The values in this table are band gaps for 6 crystals that contain gallium, calculated in FLEUR at the PW91 level. For the structures themselves, a relaxation with PBEsol was done first, and these calculations start from it. Keep in mind that the average atomic mass is simply worked out from the formula and involves no calculation of the crystal.

| crystal | mean atomic mass (u) | band gap (eV) |
|---|---|---|
| Ga3Cd5 (Pmmm) | 96 | 0.0 |
| Zn3GaNi3Sb (Amm2) | 70 | 0.0 |
| Ga2Cu (P4/mmm) | 68 | 0.0 |
| AlGa2InS6 (R3) | 47 | 0.9 |
| AlGaS3 (R3c) | 39 | 1.6 |
| Ga3AlN4 (Cm) | 37 | 2.4 |

Splitting the table helps here: the 3 crystals that contain aluminium average 1.6 eV in band gap, the others 0.0 eV. If you compare band gaps and mean atomic masses, the crystals with the larger band gaps mostly have the lower mean atomic masses.